# Density of states near the Fermi level and volume per atom of crystals that contain boron

Below are density of states near the Fermi level and volume per atom of 12 crystals that contain boron. The values come from r2SCAN calculations run in VASP.

```
crystal    structure  DOS within 0.2 eV of the Fermi level (states/eV per atom)  volume per atom (Å³)
TaB2            R-3m                                                        0.1                   9.8
LaB6           Pm-3m                                                        0.1                  10.2
Ta2WB6          R-3m                                                        0.3                   9.0
Y2FeCo3B4       C222                                                        0.4                  11.9
LaCo2B2       I4/mmm                                                        0.4                  13.2
TaBC2           P3m1                                                        0.4                  10.4
NbBC2           P3m1                                                        0.5                  10.3
Cr3GaB4         Pmmm                                                        0.5                   8.6
Hf3TiB4         Cmmm                                                        0.5                  13.4
W2B           I4/mcm                                                        0.5                  12.3
HfWB            P3m1                                                        0.8                  14.7
Mn2B          I4/mcm                                                        0.8                   8.6
```

Similar volume per atom does not mean similar density of states near the Fermi level. LaB6: 10.2 Å³, 0.1 states/eV per atom. TaBC2: 10.4 Å³, 0.4 states/eV per atom. The table gives no clear connection between volume per atom and density of states near the Fermi level.